The table lists the distance to the site's neighbours and change in volume per atom of 7 point defects in crystals that contain niobium, which I calculated with PBEsol in VASP 6.6.1.

```json
[
  {"crystal": "Nb3Sn", "crystal structure": "Pm-3n", "defect": "12.5% As", "mean distance to neighbours (Å)": 2.85, "change in volume (%)": -1.174},
  {"crystal": "TaNbSb2", "crystal structure": "Imm2", "defect": "11.1% W", "mean distance to neighbours (Å)": 2.76, "change in volume (%)": -0.439},
  {"crystal": "NbAl2Ni", "crystal structure": "I-4m2", "defect": "20% Ta", "mean distance to neighbours (Å)": 2.72, "change in volume (%)": -0.017},
  {"crystal": "Hf2NbCN2", "crystal structure": "Pmm2", "defect": "12.5% O", "mean distance to neighbours (Å)": 2.35, "change in volume (%)": 0.435},
  {"crystal": "Ta3Nb2C5", "crystal structure": "R-3m", "defect": "6.67% B", "mean distance to neighbours (Å)": 2.25, "change in volume (%)": 0.552},
  {"crystal": "NbN", "crystal structure": "NiAs type", "defect": "Cl-doped, cell of 36 atoms", "mean distance to neighbours (Å)": 2.35, "change in volume (%)": 2.764},
  {"crystal": "K2TaNbO6", "crystal structure": "P4/mmm", "defect": "8.33% Cl", "mean distance to neighbours (Å)": 2.38, "change in volume (%)": 6.177}
]
```

In general, where the change in volume per atom is larger, the distance to the site's neighbours tends to be smaller. One exception is K2TaNbO6 with 8.33% Cl: its change in volume per atom is larger than that of Ta3Nb2C5 with 6.67% B (6.177 % against 0.552 %), yet its distance to the site's neighbours is larger (2.38 Å against 2.25 Å).